## Crystals with the zinc-blende structure compared by density, lattice parameter a and band gap

This entry collects the density, lattice parameter a and band gap of 10 crystals with the zinc-blende structure. All values come from PBE+D3(BJ) calculations run in CP2K. With PBE+D3(BJ), calculated band gaps tend to fall below the measured values.

| crystal | density (g/cm³) | a (Å) | band gap (eV) |
|---|---|---|---|
| CaSi | 1.485 | 6.73 | 0.000 |
| AgSe | 6.052 | 5.90 | 0.000 |
| AgTe | 6.331 | 6.27 | 0.000 |
| GaBi | 7.096 | 6.39 | 0.000 |
| GaSb | 5.468 | 6.16 | 0.000 |
| GaAs | 5.186 | 5.70 | 0.319 |
| CuBr | 5.216 | 5.67 | 0.453 |
| GaN | 5.956 | 4.54 | 1.574 |
| GaP | 4.117 | 5.46 | 1.625 |
| ZnS | 4.141 | 5.39 | 2.117 |

Replacing one element by the next one down its group does not change the band gap in a single direction: GaN 1.574 eV, GaP 1.625 eV, GaAs 0.319 eV, GaSb 0.000 eV, GaBi 0.000 eV. Sorting the table by band gap shows the lattice parameter a changing in the opposite direction in most cases, if not in all. Among the crystals that break the pattern are GaP and GaN, where a larger band gap for GaP (1.625 eV against 1.574 eV) goes with a larger lattice parameter a (5.46 Å against 4.54 Å).